Here we report calculated outward shift of the neighbours and density of states near the Fermi level for 11 nickel vacancies. All values come from PBEsol calculations run in VASP.

| crystal | crystal structure | defect | mean outward shift of neighbours (Å) | DOS within 0.4 eV of the Fermi level (states/eV per atom) |
|---|---|---|---|---|
| TaNi5 | F-43m | Ni vacancy (16-fold site), cell of 23 atoms | 0.005 | 0.892 |
| Ni7Ag | Fm-3m | Ni vacancy (next to 2 Ag and 10 Ni), cell of 31 atoms | -0.013 | 1.541 |
| CaNi2 | cubic Laves | Ni vacancy, cell of 23 atoms | 0.084 | 0.784 |
| NiP3 | Im-3 | Ni vacancy, cell of 31 atoms | -0.089 | 0.368 |
| Al3NiPtRh | P4mm | Ni vacancy, cell of 23 atoms | -0.042 | 0.382 |
| AlNi | CsCl type | Ni vacancy, cell of 31 atoms | -0.046 | 0.425 |
| NiAs | NiAs type | Ni vacancy, cell of 31 atoms | -0.047 | 0.561 |
| Co2NiS4 | spinel | Ni vacancy, cell of 27 atoms | -0.001 | 0.566 |
| AlCoNi | P3m1 | Ni vacancy, cell of 26 atoms | -0.017 | 1.025 |
| NiRhAs | P4/nmm | Ni vacancy, cell of 23 atoms | -0.039 | 0.265 |
| NiSi2 | fluorite | Ni vacancy, cell of 23 atoms | -0.086 | 0.288 |

Crystals with a larger outward shift of the neighbours mostly show a higher density of states near the Fermi level too, although not every pair need follow this. One departure concerns the Ni vacancy in CaNi2 and the Ni vacancy in Ni7Ag. With 0.084 Å, the Ni vacancy in CaNi2 has a larger outward shift of the neighbours than the Ni vacancy in Ni7Ag with -0.013 Å, but its density of states near the Fermi level is lower: 0.784 states/eV per atom compared with 1.541 states/eV per atom. Another case runs against the tendency as well. Although the outward shift of the neighbours of the Ni vacancy in NiRhAs (-0.039 Å) is larger than that of the Ni vacancy in NiAs (-0.047 Å), the density of states near the Fermi level of the Ni vacancy in NiRhAs is lower than that of the Ni vacancy in NiAs, with 0.265 states/eV per atom against 0.561 states/eV per atom. The outward shift of the neighbours ranges from -0.089 Å for the Ni vacancy in NiP3 to 0.084 Å for the Ni vacancy in CaNi2.